In this example, MACE and MACE-MPA-0 were used to calculate the volume per atom and elastic constant C11 for 9 crystals of the CsCl type, and the results are collected in the table below.

| crystal | volume per atom (Å³) | C11 (GPa) |
|---|---|---|
| LuMg | 26.0 | 61.7 |
| YAu | 23.5 | 126.5 |
| LiZr | 18.8 | 68.2 |
| InCu | 17.8 | 75.3 |
| TiAu | 17.5 | 123.0 |
| NbV | 15.7 | 229.6 |
| CuPd | 13.8 | 160.9 |
| NiGe | 13.2 | 133.8 |
| LiCu | 12.9 | 36.3 |

A first guess might be that volume per atom and elastic constant C11 go together, but in this table they show no clear relation. The largest volume per atom belongs to LuMg, at 26.0 Å³. At the other end sits LiCu, whose volume per atom of 12.9 Å³ is the smallest in the table.